## Transverse speed of sound, minimum optical phonon frequency and longitudinal speed of sound in crystals of space group P3m1 that contain germanium, computed values

Using MACE with MACE-MPA-0, transverse speed of sound, minimum optical phonon frequency and longitudinal speed of sound were calculated for 10 crystals of space group P3m1 that contain germanium. The table gives the results.

| crystal | transverse speed of sound (km/s) | min. optical phonon at Γ (cm⁻¹) | longitudinal speed of sound (km/s) |
|---|---|---|---|
| TiCo6Si3Ge3 | 3.600 | -69.32 | 6.63 |
| Mg4HfGeO8 | 2.661 | 24.92 | 5.52 |
| CoNi3PtGe | 1.991 | 32.03 | 4.77 |
| Ni5Ru2Si2Ge2 | 2.190 | 44.93 | 5.19 |
| Co5Ru2Si2Ge2 | 2.511 | 60.72 | 5.57 |
| Si11Ge | 4.523 | 62.38 | 7.79 |
| Si4GeSn | 3.106 | 68.37 | 5.79 |
| Hf2Ge3SnO9 | 2.591 | 74.89 | 5.07 |
| Ge2SnC3 | 3.393 | 88.67 | 6.20 |
| CoNi3SiGe | 2.332 | 92.11 | 5.48 |

At 92.11 cm⁻¹, the minimum optical phonon frequency of CoNi3SiGe is the highest in the set, while TiCo6Si3Ge3 sits at the bottom with -69.32 cm⁻¹. For these entries, longitudinal speed of sound and minimum optical phonon frequency appear unrelated. Compare Mg4HfGeO8 and CoNi3SiGe. Their longitudinal speeds of sound almost match (5.52 km/s, 5.48 km/s), while their minimum optical phonon frequencies differ clearly (24.92 cm⁻¹, 92.11 cm⁻¹). For the phonon table: imaginary frequencies are given as negative numbers. If one is present, this form of the structure is not stable.